Mean nearest-neighbour distance and effective electron mass of crystals that contain caesium

For 12 crystals that contain caesium we calculated the mean nearest-neighbour distance and effective electron mass with PBE in VASP, and the results are gathered in the table below.

\begin{tabular}{lrrr}
\hline
crystal & structure & mean nearest-neighbour distance (Å) & electron mass (mₑ) \\
\hline
Cs12BiSb3 & Pm-3m & 4.054 & 0.14 \\
CsSrI2Cl & P4/mmm & 3.304 & 0.35 \\
Cs2SnI3Br2Cl & Fmm2 & 3.019 & 0.36 \\
Cs4In3TlI8 & P-3m1 & 3.666 & 0.41 \\
Cs2SnI3Cl3 & Fmm2 & 2.968 & 0.42 \\
Cs4HfSnI12 & R-3m & 3.188 & 0.44 \\
Cs2NaAlF6 & Fm-3m & 2.176 & 0.47 \\
Cs2NaLaF6 & Fm-3m & 2.534 & 0.48 \\
CsRbMg2I6 & P-6m2 & 3.187 & 0.60 \\
Cs2PtBr6 & Fm-3m & 2.821 & 0.70 \\
CsAgAuCl3 & Ama2 & 2.660 & 0.98 \\
CsLiCrO4 & F-43m & 1.946 & 3.66 \\
\hline
\end{tabular}

Of all the crystals in the table, CsLiCrO4 has the largest effective electron mass at 3.66 mₑ, while Cs12BiSb3 has the smallest at 0.14 mₑ. Crystals with a larger mean nearest-neighbour distance mostly have a smaller effective electron mass, although the trend is not strict. The tendency does not hold for Cs2PtBr6 and Cs2NaAlF6. Although the mean nearest-neighbour distance of Cs2PtBr6 is larger (2.821 Å against 2.176 Å), its effective electron mass is larger than that of Cs2NaAlF6 (0.70 mₑ against 0.47 mₑ).